The table below gives the mean nearest-neighbour distance and band gap of 13 crystals of space group C2/m that contain bromine. All values come from PBE+D3(BJ) calculations carried out in GPAW 26.7.0. Measured band gaps usually exceed those that PBE+D3(BJ) gives.

| crystal | mean nearest-neighbour distance (Å) | band gap (eV) |
|---|---|---|
| YCBr | 2.17 | 0.00 |
| NbSeSBr2 | 2.46 | 0.86 |
| AlBr3 | 2.51 | 3.55 |
| CrBr2 | 2.53 | 0.19 |
| NbBiBr8 | 2.60 | 0.39 |
| CuAsBr4 | 2.64 | 0.22 |
| AgAsBr4 | 2.70 | 1.08 |
| InAuBr4 | 2.72 | 0.54 |
| YBr3 | 2.79 | 3.63 |
| SbBr3 | 2.82 | 2.18 |
| BiBr3 | 2.89 | 2.66 |
| Bi4AsSe4Br | 2.89 | 0.00 |
| Bi4AsTe4Br | 3.05 | 0.00 |

The mean nearest-neighbour distance spans a range from 2.17 Å for YCBr to 3.05 Å for Bi4AsTe4Br. Across the table, the band gap and the mean nearest-neighbour distance vary without a recognizable pattern.